Point defects in crystals that contain gallium compared by change in volume per atom and distance to the site's neighbours

Here 6 point defects in crystals that contain gallium appear with their change in volume per atom and distance to the site's neighbours, each computed with PBEsol using VASP 6.6.1.

```
crystal  crystal structure                                              defect  change in volume (%)  mean distance to neighbours (Å)
GaInSb2                R3m  14.3% Zn, −1.5% biaxial strain in the (0001) plane                  −0.6                           2.5973
GaInSe2             P4/mmm                          As-doped, cell of 32 atoms                  −0.9                           2.7500
GaInTe2               R-3m                          Cd-doped, cell of 28 atoms                  −0.7                           3.0022
GaNi6Si             P4/mmm                                            16.7% Pt                   6.7                           2.5463
GaInSbP                R3m                                              25% Cd                   0.5                           2.6117
GaIn3O6                 R3                          Ge-doped, cell of 40 atoms                   0.7                           1.9546
```

Ge-doped GaIn3O6 shows the smallest distance to the site's neighbours, 1.9546 Å, and Cd-doped GaInTe2 the largest, 3.0022 Å. The change in volume per atom and the distance to the site's neighbours largely move in opposite directions. Cd-doped GaInTe2 and As-doped GaInSe2 go against this tendency: Cd-doped GaInTe2 has the larger change in volume per atom (−0.7 % against −0.9 %), yet its distance to the site's neighbours is larger (3.0022 Å against 2.7500 Å).